## Calculated band gap, maximum zone-centre phonon frequency without LO shift and density for a set of crystals that contain beryllium

The following table reports calculated values of the band gap, maximum zone-centre phonon frequency without LO shift and density for 12 crystals that contain beryllium, obtained at the PBE level in Quantum ESPRESSO.

\begin{tabular}{lrrr}
\hline
crystal & band gap (eV) & max. phonon at Γ, no LO shift (cm⁻¹) & density (g/cm³) \\
\hline
CsBe2BO3F2 (R32) & 5.95 & 1258 & 3.22 \\
Sc2BeP2Te (P-6m2) & 0.41 & 890 & 3.29 \\
Be2InN2Cl (P-6m2) & 0.81 & 754 & 4.78 \\
Be4Se3S (P-43m) & 2.59 & 615 & 3.81 \\
BeCo (CsCl type) & 0.00 & 521 & 6.48 \\
ZnBeSe2 (P3m1) & 2.12 & 493 & 4.73 \\
BeNi (CsCl type) & 0.00 & 480 & 6.31 \\
TiBe (CsCl type) & 0.00 & 472 & 3.74 \\
LiBeBi (P4/nmm) & 0.35 & 451 & 6.49 \\
NaBeAs (half-Heusler) & 1.62 & 425 & 3.53 \\
BePd (CsCl type) & 0.00 & 360 & 8.45 \\
BeAu (CsCl type) & 0.00 & 254 & 13.16 \\
\hline
\end{tabular}

In most of these crystals a larger band gap is matched by a lower density, although this holds as a tendency rather than a rule. One departure from the trend concerns Be2InN2Cl and TiBe. Although the band gap of Be2InN2Cl is larger, at 0.81 eV compared with 0.00 eV, its density is higher, 4.78 g/cm³ against 3.74 g/cm³. A similar exception appears for Be4Se3S and Sc2BeP2Te. Here Be4Se3S shows the larger band gap (2.59 eV versus 0.41 eV), and yet the density of Be4Se3S, 3.81 g/cm³, is higher than the 3.29 g/cm³ obtained for Sc2BeP2Te.